**Computed mean nearest-neighbour distances for crystals of space group R3m**

Below are 9 crystals of space group R3m. Their mean nearest-neighbour distances were calculated with PET-OMAD-S. The program was UPET 0.3.1. The mean atomic mass was not calculated. It is taken from the formula.

| crystal | mean atomic mass (u) | mean nearest-neighbour distance (Å) |
|---|---|---|
| AgBS2 | 45.70 | 1.99 |
| ZrNbCN | 52.54 | 2.23 |
| CdGeP2 | 61.75 | 2.36 |
| Ga4AsP3 | 55.84 | 2.36 |
| Al4AsP3 | 34.47 | 2.38 |
| BePbAs2 | 91.51 | 2.40 |
| AlGa2InAs4 | 72.62 | 2.47 |
| In4AsP3 | 78.39 | 2.55 |
| CdSnSeS | 85.54 | 2.79 |

The mean nearest-neighbour distance ranges from 1.99 Å for AgBS2 to 2.79 Å for CdSnSeS. As a rule, a higher mean atomic mass goes with a larger mean nearest-neighbour distance in this table. An exception is ZrNbCN. Its mean atomic mass of 52.54 u is higher than the 34.47 u of Al4AsP3. Its mean nearest-neighbour distance of 2.23 Å is smaller than the 2.38 Å of Al4AsP3. Compare BePbAs2 with In4AsP3. The mean atomic mass is 91.51 u for BePbAs2 and 78.39 u for In4AsP3. BePbAs2 thus has the higher mean atomic mass. Its mean nearest-neighbour distance is nevertheless smaller, with 2.40 Å versus 2.55 Å. This is another exception. Look at Al4AsP3 2.38 Å, Ga4AsP3 2.36 Å, In4AsP3 2.55 Å. Going down the group, the mean nearest-neighbour distance neither rises nor falls throughout.